This table covers 11 crystals of space group P-43m. Their density and elastic constant C44 come from PET-OMAD-S calculations run in UPET.

| crystal | density (g/cm³) | C44 (GPa) |
|---|---|---|
| B4PN3 | 3.299 | 278.1 |
| Ga4AsN3 | 5.937 | 88.6 |
| Mg4SnN4 | 3.825 | 71.6 |
| In4PN3 | 6.242 | 51.1 |
| SiGe7 | 4.977 | 50.7 |
| Ga4SbAs3 | 5.384 | 46.3 |
| Si5Sn3 | 4.126 | 39.3 |
| Cu3PSe4 | 5.573 | 38.4 |
| Si3Sn5 | 4.893 | 30.8 |
| In7CuAu4 | 10.262 | 8.7 |
| Rb4TiSe4 | 3.681 | 6.2 |

The density and the elastic constant C44 vary here without an evident connection.